# Crystals of space group I-4 that contain lead, transverse speed of sound, volume per atom and elastic constant C11

For 9 crystals of space group I-4 that contain lead, transverse speed of sound, volume per atom and elastic constant C11 were calculated with PET-OMat-S in UPET 0.3.1, and the table gives the results.

```
crystal     transverse speed of sound (km/s)  volume per atom (Å³)  C11 (GPa)
Si9Pb                                    3.8                21.952        135
ZrGe5Pb4                                 0.9                32.824         44
Si4PbC5                                  5.2                11.755        339
Cd2GePbAs4                               1.8                28.756         60
HfGe5Pb4                                 1.3                32.599         52
LiPbBO4                                  2.5                12.173        125
Si5PbN8                                  4.7                10.928        321
Si4GePbN8                                4.5                11.232        315
WMoPb2O8                                 1.8                15.642        100
```

At the ends of the elastic constant C11 range stand ZrGe5Pb4, with 44 GPa, and Si4PbC5, with 339 GPa. Broadly, transverse speed of sound rises with elastic constant C11. For the 4 crystals that contain silicon, the elastic constant C11 averages 278 GPa. The remaining crystals average 76 GPa.